This table covers maximum zone-centre phonon frequency without LO shift, minimum optical phonon frequency and mean nearest-neighbour distance for 6 crystals that contain mercury. The numbers come from calculations. They were run in SIESTA 5.4.2 with revPBE.

\begin{tabular}{lrrr}
\hline
crystal & max. phonon at Γ, no LO shift (cm⁻¹) & min. optical phonon at Γ (cm⁻¹) & mean nearest-neighbour distance (Å) \\
\hline
HgAs2O6 (P-31m) & 666.9 & 87.1 & 1.956 \\
CdHgSeS (R3m) & 257.2 & 30.2 & 2.607 \\
Li3Hg (Fm-3m) & 383.6 & 174.5 & 2.803 \\
ZnHgS2 (P3m1) & 297.0 & 43.1 & 2.464 \\
CsHg4As3 (P4/mmm) & 137.1 & 18.6 & 2.927 \\
CdHgSeS (Pmm2) & 225.9 & 29.1 & 2.646 \\
\hline
\end{tabular}

Among these crystals, CsHg4As3 has the largest mean nearest-neighbour distance. HgAs2O6 has the smallest one. The mean nearest-neighbour distance and the maximum zone-centre phonon frequency without LO shift tend to move in opposite directions. A larger mean nearest-neighbour distance usually comes with a lower maximum zone-centre phonon frequency without LO shift. Li3Hg and CdHgSeS (R3m) break this trend. Li3Hg has the larger mean nearest-neighbour distance of the two, 2.803 Å against 2.607 Å. Yet its maximum zone-centre phonon frequency without LO shift is higher: 383.6 cm⁻¹ against 257.2 cm⁻¹.